The table lists work function and surface energy for 10 films with (100) faces that contain antimony. All values were calculated with PBEsol in the unnamed code.

```
crystal	crystal structure	film	work function (eV)	surface energy (J/m²)
Zr2Sb(100)	I4/mmm	6.1 Å	3.65	1.693
Sr2Ca2BiSbO(100)	I4mm	7.1 Å	3.31	0.960
ThSbTe(100)	P4/nmm	4.4 Å	4.39	0.787
InAu3Sb2(100)	I4/mmm	5.9 Å	4.58	0.712
La2SbTe3(100)	P4/nmm	4.4 Å	5.11	0.627
AlSb(100)	Cmcm	10.9 Å	4.50	0.521
InAu3BiSb(100)	P2_1/m	14.8 Å	4.22	0.517
InSb(100)	I-4m2	8.7 Å	4.39	0.415
SnSb(100)	I-4m2	14.9 Å	4.24	0.390
Ga3Sb2N(100)	I-4m2	7.8 Å	4.28	0.228
```

Sorting the table by the surface energy does not bring the work functions into any clear order. Of the crystals in the table, La2SbTe3(100) has the largest work function, at 5.11 eV. The smallest work function belongs to Sr2Ca2BiSbO(100), at 3.31 eV.